**Band gap and density of crystals that contain magnesium**

Here are 7 crystals that contain magnesium. The columns show band gap and density. These are calculated values. The method is LDA, and the program is SIESTA 5.4.2. The mean atomic mass is known from the formula alone. The calculations do not produce it. With LDA, calculated volumes are usually slightly below measured ones. The densities are therefore slightly too high.

```
crystal            band gap (eV)  density (g/cm³)  mean atomic mass (u)
BaLi4MgSi2 (Pmm2)            0.0             2.56                  30.7
MgSc (CsCl type)             0.0             2.66                  34.6
MgB2 (P6/mmm)                0.0             2.72                  15.3
Mg3CdS4 (Pm-3m)              0.2             3.66                  39.2
Mg4Se3S (Pm-3m)              1.9             3.93                  45.8
Mg2ZnO3 (I4/mmm)             2.7             4.86                  27.0
MgZn2O3 (Imm2)               1.7             4.89                  33.8
```

The band gap tends to follow the density. Crystals whose density is higher mostly have a band gap that is larger. MgZn2O3 and Mg4Se3S break this trend. MgZn2O3 has the higher density of the two, 4.89 g/cm³ against 3.93 g/cm³. Yet its band gap is smaller: 1.7 eV against 1.9 eV.